A comparison of elastic constant C44, shear modulus and maximum zone-centre phonon frequency without LO shift across crystals of space group P4/mmm

The table below lists the elastic constant C44, shear modulus and maximum zone-centre phonon frequency without LO shift of 12 crystals of space group P4/mmm, as calculated with PET-OMAD-S in UPET. Of the quantities listed, only the mean atomic mass is independent of the calculations, since it is fixed by the formula.

```
crystal,C44 (GPa),mean atomic mass (u),shear modulus (GPa),"max. phonon at Γ, no LO shift (cm⁻¹)"
K3I2Br,3,75.17,6.44,133.1
Li2PbSbN,12,71.37,16.62,354.5
Ca6AsPCl6,21,39.93,28.55,290.4
Zn2CuAg,74,75.54,30.61,192.3
Hf3Pd5,56,133.45,48.04,183.7
TiAlW2,63,110.63,58.51,358.1
W2SiC,23,101.94,58.69,494.4
LiMgPt6,111,150.22,87.13,359.9
Ta2SiC,46,100.50,89.97,504.2
NbIr,120,142.56,92.67,206.5
PtWMo2,179,142.71,110.75,220.8
ZrVC2,132,41.55,158.54,720.6
```

The shear modulus and the elastic constant C44 rise together in most cases, though not in every pair of crystals. W2SiC departs from this tendency. Its shear modulus is higher than that of Zn2CuAg (58.69 GPa against 30.61 GPa), yet its elastic constant C44 is lower (23 GPa against 74 GPa). Another such case is that of Ta2SiC and TiAlW2. The shear modulus of Ta2SiC, 89.97 GPa, is higher than that of TiAlW2, 58.51 GPa, whereas the elastic constant C44 of Ta2SiC (46 GPa) is lower than that of TiAlW2 (63 GPa). At the extremes of the table are ZrVC2, whose shear modulus of 158.54 GPa is the highest shear modulus listed, and K3I2Br, whose shear modulus of 6.44 GPa is the lowest shear modulus. Of the crystals in the table, 3 contain carbon. Their mean shear modulus is 102.40 GPa, while that of the remaining crystals is 53.26 GPa.